Results for crystals of space group Cmmm: minimum direct gap and lattice parameter c

We calculate minimum direct gap and lattice parameter c for 12 crystals of space group Cmmm with optB88-vdW, running SIESTA 5.4.2, and list the results below.

| crystal | minimum direct gap (eV) | c (Å) |
|---|---|---|
| Zn2SnO4 | 0.42 | 3.300 |
| TiBr2F2 | 0.53 | 3.898 |
| Zn2GeO4 | 0.90 | 3.120 |
| TiSiO4 | 1.06 | 2.823 |
| ZnCdH2F2 | 1.67 | 3.314 |
| TaAlO4 | 1.82 | 3.014 |
| ZrTiO4 | 2.15 | 3.141 |
| ScTaO4 | 2.43 | 3.141 |
| LuTaO4 | 2.54 | 3.218 |
| LaTaO4 | 2.56 | 3.321 |
| Ta2O5 | 2.72 | 3.881 |
| Mg3ZnO4 | 3.37 | 3.024 |

For this set, knowing the lattice parameter c tells us little about the minimum direct gap.